We calculated the effective electron mass and band gap of 12 crystals that contain sulfur with rSCAN in VASP 6.6.1 and give the results in the table. Structural relaxation was done first, with r2SCAN, and the calculations here were run on the resulting structures. The mean atomic mass is not a calculated result. It follows directly from the formula.

```
crystal            electron mass (mₑ)  band gap (eV)  mean atomic mass (u)
Mg5Zn2S7 (Immm)                  0.48           1.34                 34.05
Zn5HgS6 (Pm)                     0.18           1.77                 59.99
Cd4Hg2Te4SeS (C2)                0.05           0.43                122.69
CaBe6CdS8 (P-42m)                0.56           3.40                 28.94
In2CdSeS3 (P1)                   0.20           1.78                 73.89
In2CdS4 (I-4)                    0.21           1.99                 67.18
Na2SO4 (Fddd)                    0.53           5.97                 20.29
Mg5Hg3SeS7 (P3m1)                0.19           0.95                 64.17
Zn6Se5S (Cm)                     0.14           1.89                 68.27
Ta2Nb4S15 (Cm)                   0.63           0.46                 57.83
CaCdSn6S8 (P-42m)                0.51           0.40                 70.08
Ba3AsPS8 (P3m1)                  0.43           1.70                 59.57
```

The effective electron mass ranges from 0.05 mₑ for Cd4Hg2Te4SeS up to 0.63 mₑ for Ta2Nb4S15. In most cases a crystal whose effective electron mass is larger than another's has a mean atomic mass that is lower. CaCdSn6S8 and Zn5HgS6 go the other way. Although the effective electron mass of CaCdSn6S8 is larger (0.51 mₑ versus 0.18 mₑ), its mean atomic mass of 70.08 u is higher than the 59.99 u found for Zn5HgS6. Split by whether they contain selenium, the crystals give mean effective electron masses of 0.15 mₑ (the 4 that do) and 0.44 mₑ (the rest).